Maximum gap near the Fermi level and outward shift of the neighbours computed for a set of point defects in crystals that contain indium

We report the maximum gap near the Fermi level and outward shift of the neighbours of 17 point defects in crystals that contain indium. All values were computed with PBEsol in VASP 6.6.1.

| crystal | crystal structure | defect | max. gap near the Fermi level (eV) | mean outward shift of neighbours (Å) |
|---|---|---|---|---|
| YSc2In2N5 | R3m | Y-on-Sc antisite (site 2 of 2), cell of 30 atoms | 0.68 | 0.07 |
| YSc3In2N6 | Pmm2 | Sc-on-In antisite (site 2 of 2), cell of 24 atoms | 0.80 | −0.06 |
| ScInN2 | P2/m | In vacancy (site 2 of 2), cell of 23 atoms | 1.59 | 0.11 |
| Al5InAs6 | Cm | Al vacancy (site 4 of 5), cell of 35 atoms | 1.10 | −0.25 |
| NbInO4 | P2/c | In vacancy, cell of 23 atoms | 2.90 | 0.14 |
| Al3Ga2In3N8 | P3m1 | Al-on-Ga antisite (site 2 of 2), cell of 48 atoms | 0.41 | −0.05 |
| NaInO2 | R-3m | Na vacancy, cell of 27 atoms | 2.12 | 0.08 |
| AlInO3 | Cm | In vacancy (4-fold site), cell of 29 atoms | 1.80 | 0.13 |
| GaInO3 | P6_3/mmc | In-on-Ga antisite, cell of 30 atoms | 1.53 | 0.13 |
| Sc4In3N7 | R-3m | Sc vacancy (site 1 of 2), cell of 41 atoms | 0.86 | 0.16 |
| InAlSb2 | Pmn2_1 | In vacancy, cell of 31 atoms | 0.29 | −0.47 |
| AlIn5As2P4 | P3m1 | P-on-As antisite (next to 4 In), cell of 36 atoms | 0.55 | −0.06 |
| Al3In2As4P | Imm2 | As vacancy (site 1 of 4), cell of 29 atoms | 0.68 | −0.17 |
| Al2GaInN4 | Cm | Al-on-Ga antisite, cell of 32 atoms | 1.76 | −0.04 |
| GaIn3N4 | P3m1 | N vacancy (site 1 of 4), cell of 31 atoms | 0.81 | −0.07 |
| GaInP2 | R3m | Ga vacancy, cell of 27 atoms | 0.44 | −0.66 |
| Al3Ga2In2P7 | I-4m2 | In-on-Ga antisite, cell of 28 atoms | 1.45 | 0.13 |

We observe a positive trend between the outward shift of the neighbours and the maximum gap near the Fermi level. Exceptions may occur. Compare the Sc vacancy in Sc4In3N7 with the Na vacancy in NaInO2. The outward shift of the neighbours is larger for the Sc vacancy in Sc4In3N7 (0.16 Å against 0.08 Å). The maximum gap near the Fermi level is smaller for the Sc vacancy in Sc4In3N7 (0.86 eV against 2.12 eV). The In vacancy in NbInO4 has the largest maximum gap near the Fermi level in the table, at 2.90 eV. The In vacancy in InAlSb2 has the smallest, at 0.29 eV. For the 4 crystals that contain oxygen, the maximum gap near the Fermi level averages 2.09 eV. For the others, it averages 0.88 eV.